# Table of mean nearest-neighbour distance and density: crystals with the rock-salt structure

Below are mean nearest-neighbour distance and density for 11 crystals with the rock-salt structure. The values come from PET-OMat-S calculations run in UPET. No calculation went into the mean atomic mass. It is taken from the formula.

| crystal | mean nearest-neighbour distance (Å) | density (g/cm³) | mean atomic mass (u) |
|---|---|---|---|
| WN | 2.188 | 15.7 | 98.9 |
| NiSb | 2.629 | 8.2 | 90.2 |
| PdTe | 2.796 | 8.9 | 117.0 |
| CaS | 2.858 | 2.6 | 36.1 |
| TbSe | 2.894 | 8.2 | 119.0 |
| AgBr | 2.919 | 6.3 | 93.9 |
| MgSn | 2.999 | 4.4 | 71.5 |
| CsF | 3.059 | 4.4 | 76.0 |
| TbTe | 3.090 | 8.1 | 143.3 |
| NaSb | 3.142 | 3.9 | 72.4 |
| InCl | 3.233 | 3.7 | 75.1 |

Density and mean nearest-neighbour distance tend to move in opposite directions. A higher density usually comes with a smaller mean nearest-neighbour distance. TbTe and CaS go against this. TbTe has the higher density (8.1 g/cm³ against 2.6 g/cm³), yet its mean nearest-neighbour distance is larger: 3.090 Å against 2.858 Å. 3.233 Å for InCl is the largest mean nearest-neighbour distance listed. The smallest is 2.188 Å, for WN.